We calculated the formation energy, density and effective electron mass of 9 crystals that contain molybdenum with rev-vdW-DF2, using VASP, and the results are collected in the table. The mean atomic mass in the table is taken from the formula rather than from the calculations.

| crystal | structure | formation energy (eV/atom) | mean atomic mass (u) | density (g/cm³) | electron mass (mₑ) |
|---|---|---|---|---|---|
| Mo4Te4SeS3 | Pm | −0.5689 | 89 | 6.71 | 0.59 |
| W2Mo2Te7Se | P3m1 | −0.2036 | 128 | 8.56 | 0.58 |
| WMoSeS3 | P3m1 | −0.8922 | 76 | 6.79 | 0.56 |
| W3MoTe3SeS4 | Pm | −0.5798 | 103 | 8.10 | 0.54 |
| WMoTe2SeS | P3m1 | −0.4328 | 108 | 8.13 | 0.51 |
| W3MoTe8 | P-6m2 | −0.1029 | 139 | 9.08 | 0.46 |
| W3MoS12 | P4 | −0.4236 | 65 | 4.45 | 0.39 |
| WMo3S12 | P4 | −0.4526 | 54 | 3.73 | 0.37 |
| MoTeN3F3 | Cm | −0.8351 | 40 | 3.02 | 0.26 |

No crystal in the table exceeds W3MoTe8 in density, which reaches 9.08 g/cm³ there, and none falls below MoTeN3F3, at 3.02 g/cm³. There is a tendency here: where the mean atomic mass is higher, the density is mostly higher as well. Mo4Te4SeS3 does not fit this tendency: its mean atomic mass is higher than that of WMoSeS3 (89 u against 76 u), yet its density is lower (6.71 g/cm³ against 6.79 g/cm³). Density is the mean atomic mass divided by the volume per atom. With the mass in u and the volume in Å³, multiplying by 1.6605 gives the density in g/cm³. Grouping by whether they contain selenium, we find a mean density of 7.66 g/cm³ for the 5 that do and 5.07 g/cm³ for those that do not.